Calculated values of density, formation energy, volume per atom and bulk modulus for 11 crystals that contain molybdenum follow. Method: PBE+D3(BJ). Program: unnamed code.

| crystal | density (g/cm³) | formation energy (eV/atom) | volume per atom (Å³) | bulk modulus (GPa) |
|---|---|---|---|---|
| WMoSe2S2 (P3m1) | 7.485 | −0.80 | 18.56 | 60.8 |
| WMoSe2S2 (Pm) | 7.469 | −0.80 | 18.60 | 60.7 |
| ReW2MoS8 (Pmm2) | 7.253 | −0.84 | 17.29 | 58.4 |
| MoTeS (P6_3mc) | 6.971 | −0.60 | 20.30 | 59.0 |
| NbMoSe4 (Pmmn) | 6.886 | −0.76 | 20.28 | 55.6 |
| WMoS4 (P-6m2) | 6.500 | −0.99 | 17.37 | 63.2 |
| TaMoS4 (P-6m2) | 6.208 | −1.08 | 18.06 | 60.3 |
| HfMoS4 (P-6m2) | 5.789 | −1.17 | 19.25 | 52.0 |
| CrMoS4 (P-6m2) | 4.641 | −0.91 | 16.47 | 59.1 |
| TiMoS4 (P-6m2) | 4.234 | −1.13 | 17.78 | 55.1 |
| Nb2Mo2O11 (R-3m) | 3.910 | −2.27 | 15.68 | 47.6 |

Crystals with a higher density mostly have a higher formation energy. WMoSe2S2 (P3m1) is an exception: its density is higher than that of MoTeS (7.485 g/cm³ against 6.971 g/cm³), yet its formation energy is lower (−0.80 eV/atom against −0.60 eV/atom). The density is highest for WMoSe2S2 (P3m1) and lowest for Nb2Mo2O11, at 7.485 g/cm³ and 3.910 g/cm³. Crystals that contain tungsten (4 in the table) average 7.177 g/cm³ in density, the remaining ones 5.520 g/cm³.